Table of calculated change in volume per atom and distance to the site's neighbours: point defects in crystals that contain iron

The following table gives the change in volume per atom and distance to the site's neighbours of 10 point defects in crystals that contain iron, as calculated in SevenNet with SevenNet-0.

| crystal | crystal structure | defect | change in volume (%) | mean distance to neighbours (Å) |
|---|---|---|---|---|
| CaMgFeH6 | F-43m | In-doped, cell of 36 atoms | 7.62 | 1.88 |
| BiFeO3 | R3c | Se-doped, cell of 40 atoms | 2.57 | 2.18 |
| Al2FeB6 | R-3m | 25% Ge | 2.84 | 2.37 |
| Fe9Co7 | Pm-3m | Mn-doped, cell of 32 atoms | −0.56 | 2.50 |
| FeNi3 | I4/mmm | 12.5% Zn | 0.07 | 2.51 |
| FeCoNiPt | Pmmm | 25% Cu | 1.86 | 2.60 |
| FeNiPt2 | P4/mmm | Mn-doped, cell of 32 atoms | 0.64 | 2.74 |
| Fe2Pd3Pt3 | P4mm | 12.5% Cu | 0.02 | 2.77 |
| ScFe2 | cubic Laves | Zr-doped, cell of 24 atoms | 0.54 | 2.92 |
| ScFeBi2O6 | R3 | 4.17% Cl | 12.30 | 2.92 |

Of the crystals in the table, ScFeBi2O6 with 4.17% Cl has the largest change in volume per atom, at 12.30 %, and Mn-doped Fe9Co7 has the smallest, at −0.56 %. The distance to the site's neighbours does not follow the change in volume per atom in any clear way across this set.